### Point defects in crystals that contain molybdenum: gap between filled and empty levels, maximum shift of a host atom and outward shift of the neighbours

Below are 10 point defects in crystals that contain molybdenum. For each, the table gives gap between filled and empty levels, maximum shift of a host atom and outward shift of the neighbours, calculated with PBEsol in VASP.

| crystal | crystal structure | defect | gap between filled and empty levels (eV) | max. shift of a host atom (Å) | mean outward shift of neighbours (Å) |
|---|---|---|---|---|---|
| WMo2Si6 | C222 | Si vacancy (next to 4 Mo, 5 Si and 1 W), cell of 35 atoms | 0.000 | 0.183 | -0.06 |
| MoTeSe | – | Mo-on-Se antisite, sheet, cell of 36 atoms | 0.000 | 0.072 | 0.01 |
| MoSi2 | P6_222 | Mo-on-Si antisite, cell of 27 atoms | 0.000 | 0.077 | 0.02 |
| WMoO6 | P4mm | O vacancy (next to 1 Mo), −1.6% biaxial strain in the (001) plane, cell of 31 atoms | 0.000 | 0.520 | 0.52 |
| MoPbO4 | I4_1/a | Pb vacancy, cell of 23 atoms | 0.476 | 0.690 | 0.23 |
| W2MoSi6 | C222 | W vacancy, cell of 35 atoms | 0.000 | 0.128 | -0.08 |
| CsAlMo2O8 | P-3m1 | Mo vacancy, cell of 35 atoms | 1.255 | 0.833 | -0.46 |
| MoPO5 | P4/n | P-on-Mo antisite, cell of 28 atoms | 0.654 | 0.300 | -0.15 |
| W3MoO12 | P4 | W vacancy (site 2 of 3), cell of 31 atoms | 0.047 | 1.771 | -0.46 |
| K2MoO4 | spinel | Mo vacancy, cell of 27 atoms | 2.191 | 0.489 | -0.49 |

Crystals with a larger gap between filled and empty levels mostly have a smaller outward shift of the neighbours. The trend is not strict. One exception is the Pb vacancy in MoPbO4 compared with the W vacancy in W2MoSi6. The gap between filled and empty levels of the Pb vacancy in MoPbO4 is larger (0.476 eV against 0.000 eV). Its outward shift of the neighbours, 0.23 Å, is still larger than the -0.08 Å of the W vacancy in W2MoSi6. Of the crystals listed, 6 contain oxygen. On average their gap between filled and empty levels is 0.770 eV, against 0.000 eV for the rest.